### A table of calculated minimum optical phonon frequency, longitudinal speed of sound, Young's modulus and Poisson's ratio for crystals of space group Cm that contain oxygen

The table lists the minimum optical phonon frequency, longitudinal speed of sound, Young's modulus and Poisson's ratio of 7 crystals of space group Cm that contain oxygen, calculated with MACE-MPA-0 in MACE 0.3.16.

| crystal | min. optical phonon at Γ (cm⁻¹) | longitudinal speed of sound (km/s) | Young's modulus (GPa) | Poisson's ratio |
|---|---|---|---|---|
| MgBe3O4 | 208.9 | 9.92 | 214 | 0.292 |
| LuY3Si6N8O6 | 64.0 | 7.81 | 233 | 0.268 |
| Zn3Al2SnO8 | 90.8 | 6.78 | 159 | 0.339 |
| Sc4HfSi2GeO14 | 38.3 | 6.71 | 125 | 0.334 |
| Hf2Si2SO7 | 61.2 | 5.57 | 150 | 0.276 |
| La3AlO6 | 70.1 | 5.26 | 133 | 0.270 |
| Zn4Cd3CuO8 | 55.0 | 4.88 | 73 | 0.385 |

A higher Young's modulus was, as a rule, accompanied by a higher longitudinal speed of sound. The comparison of LuY3Si6N8O6 with MgBe3O4 ran counter to this: a Young's modulus of 233 GPa against 214 GPa came with a longitudinal speed of sound of 7.81 km/s against 9.92 km/s, so the longitudinal speed of sound of LuY3Si6N8O6 was lower. Among these crystals, the Young's modulus was highest for LuY3Si6N8O6, with 233 GPa, and lowest for Zn4Cd3CuO8, with 73 GPa.

Whether every crystal considered here can be synthesised was not addressed by these calculations, and some of them are known only in theory.